Calculated ionisation energy and minimum direct gap of films that contain strontium

You'll find 12 films that contain strontium listed below together with their ionisation energy and minimum direct gap, each calculated with PBE0@PBE using GPAW 26.7.0. The crystal structures themselves come from an earlier relaxation with PBE.

```
crystal	crystal structure	film	ionisation energy (eV)	minimum direct gap (eV)
SrCa2F6(110)	–	10 Å, F at the surface	10.076	9.29
SrMoO4(001)	I4_1/a	6.1 Å	8.704	6.39
SrPbCl4(11-20)	R-3m	5.0 Å	8.295	6.07
Sr2ClF3(11-20)	R3m	8.3 Å	7.988	7.14
SrI2(001)	Pnma	4.3 Å	7.497	5.25
Sr3Ca2PbCl12(11-20)	–	8 Å, Ca at the surface	7.493	6.05
SrCO3(110)	Pnma	8.4 Å	7.139	5.60
SrMgS2(001)	–	12 Å, Mg at the surface	7.013	3.46
SrCa2H2F4(110)	–	10 Å, H at the surface	7.005	6.29
SrCaTeS(11-20)	R3m	4.4 Å	5.677	3.89
SrZnPF(100)	P4/nmm	4.0 Å	5.386	2.81
SrCaH4(100)	Pmn2_1	9.3 Å	5.357	4.82
```

The table suggests that the ionisation energy tends to be higher in crystals whose minimum direct gap is larger, at least as a rule. The trend breaks down for SrCa2H2F4(110) and SrI2(001). Although SrCa2H2F4(110) has the larger minimum direct gap of the two (6.29 eV and 5.25 eV), its ionisation energy is lower than that of SrI2(001) (7.005 eV and 7.497 eV). There's a further case with SrCaH4(100) and SrMgS2(001). Of the two, SrCaH4(100) has the larger minimum direct gap, 4.82 eV compared with 3.46 eV, but its ionisation energy of 5.357 eV is lower than the 7.013 eV of SrMgS2(001). The ionisation energy is highest for SrCa2F6(110), at 10.076 eV, and lowest for SrCaH4(100), at 5.357 eV.